For 12 crystals of the WC type, the density, formation energy and lattice parameter a were calculated with HSE06, using the unnamed plane-wave code. The values are given in the table below. The mean atomic mass in the table is not a result of the calculations but follows from the formula.

```
crystal	density (g/cm³)	formation energy (eV/atom)	a (Å)	mean atomic mass (u)
CuAg	9.42	0.11	2.784	86
LuTe	9.03	-1.29	4.021	151
TaC	14.04	-0.26	3.038	96
NbC	7.64	-0.22	3.042	52
YTe	6.14	-1.50	4.102	108
HfTe	10.95	-0.83	3.734	153
AgPt	15.63	-0.07	2.773	151
AgPd	10.99	-0.10	2.838	107
TaN	15.17	-1.29	2.928	97
MoN	9.27	-0.25	2.839	55
TiTe	7.06	-0.73	3.636	88
TiC	4.69	-0.25	3.024	30
```

Of the crystals listed, YTe has the largest lattice parameter a, at 4.102 Å, and AgPt the smallest, at 2.773 Å. Crystals with a higher formation energy mostly have a smaller lattice parameter a. NbC and TaN run against this tendency. Although NbC has the higher formation energy (−0.22 eV/atom, compared with −1.29 eV/atom for TaN), its lattice parameter a of 3.042 Å is larger than the 2.928 Å of TaN. For the 4 crystals that contain tellurium, the mean lattice parameter a is 3.873 Å. For the remaining crystals it is 2.908 Å.